Crystals of space group Pm-3m that contain nitrogen and their lattice parameter a, maximum zone-centre phonon frequency without LO shift, density and minimum optical phonon frequency

The table below lists the lattice parameter a, maximum zone-centre phonon frequency without LO shift, density and minimum optical phonon frequency of 8 crystals of space group Pm-3m that contain nitrogen, as calculated with PBE in GPAW.

```
crystal   a (Å)  max. phonon at Γ, no LO shift (cm⁻¹)  density (g/cm³)  min. optical phonon at Γ (cm⁻¹)
Pb3SbN   5.1032                                  71.0            9.463                             -214
Co4N     3.7320                                 642.1            7.978                              100
Ca3SbN   4.8740                                 305.7            3.674                              105
ScIn3N4  4.6554                                 473.5            7.331                              116
Ni4N     3.7279                                 533.9            7.974                              127
ScGa3N4  4.3567                                 560.4            6.228                              142
Sc3InN   4.4637                                 458.5            4.923                              147
Ti4C3N   4.3134                                 591.9            4.997                              285
```

As the maximum zone-centre phonon frequency without LO shift increases, the lattice parameter a mostly decreases. Ti4C3N and Ni4N form an exception: with maximum zone-centre phonon frequency without LO shift values of 591.9 cm⁻¹ and 533.9 cm⁻¹, the lattice parameter a of Ti4C3N (4.3134 Å) is larger than that of Ni4N (3.7279 Å). The largest lattice parameter a is found for Pb3SbN and the smallest for Ni4N. Negative entries in the phonon table should be read as imaginary frequencies. A structure that shows one is not stable in the form given.